## Calculated values of maximum shift of a host atom, outward shift of the neighbours and density of states near the Fermi level, carbon vacancies

For 16 carbon vacancies, the maximum shift of a host atom, outward shift of the neighbours and density of states near the Fermi level were calculated with PBE in VASP 6.6.1. The results are given below.

```
crystal     crystal structure                                                     defect  max. shift of a host atom (Å)  mean outward shift of neighbours (Å)  DOS within 0.4 eV of the Fermi level (states/eV per atom)
Nb2GaC               P6_3/mmc                                C vacancy, cell of 31 atoms                           0.03                                 -0.01                                                       0.49
HfTaAlC                 P-3m1                 C vacancy (next to 6 Hf), cell of 31 atoms                           0.06                                  0.06                                                       0.40
Ti4Al2CN                P-3m1                                C vacancy, cell of 31 atoms                           0.07                                  0.07                                                       0.54
Zr2CS                P6_3/mmc                                C vacancy, cell of 31 atoms                           0.08                                  0.08                                                       0.34
ZrHfC2                 P4/mmm        C vacancy (next to 2 Hf and 4 Zr), cell of 31 atoms                           0.09                                  0.08                                                       0.21
TiTaNbC3                 I4mm  C vacancy (next to 1 Nb, 4 Ta and 1 Ti), cell of 29 atoms                           0.10                                  0.08                                                       0.32
ZrHfCN                    R3m                                C vacancy, cell of 27 atoms                           0.10                                  0.09                                                       0.27
Zr3NbC4                  R-3m        C vacancy (next to 3 Nb and 3 Zr), cell of 31 atoms                           0.11                                  0.08                                                       0.26
ZrHf2CN2               I4/mmm                                C vacancy, cell of 29 atoms                           0.12                                  0.07                                                       0.30
TiMoC2                   R-3m                                C vacancy, cell of 27 atoms                           0.13                                  0.12                                                       0.38
KAgMo2C2                P-6m2                                C vacancy, cell of 23 atoms                           0.13                                  0.13                                                       0.68
HfTaC2                  P-6m2        C vacancy (next to 3 Hf and 2 Ta), cell of 31 atoms                           0.14                                  0.02                                                       0.33
LiBC5                    Amm2                  C vacancy (site 3 of 3), cell of 27 atoms                           0.17                                  0.05                                                       0.11
Si2GeC                  P-4m2                                C vacancy, cell of 31 atoms                           0.31                                 -0.16                                                       0.27
Si3C                     P3m1                  C vacancy (site 1 of 2), cell of 31 atoms                           0.71                                  0.28                                                       0.17
Si4Ge2SnC3               P3m1                  C vacancy (site 2 of 3), cell of 29 atoms                           1.29                                 -0.20                                                       0.21
```

The C vacancy in Si3C shows the largest outward shift of the neighbours in the table (0.28 Å). The smallest outward shift of the neighbours belongs to the C vacancy in Si4Ge2SnC3 (-0.20 Å). Sorting by outward shift of the neighbours does not produce any recognizable order in the density of states near the Fermi level. A mean outward shift of the neighbours of -0.03 Å is found for the 3 crystals that contain silicon. The other crystals average 0.07 Å.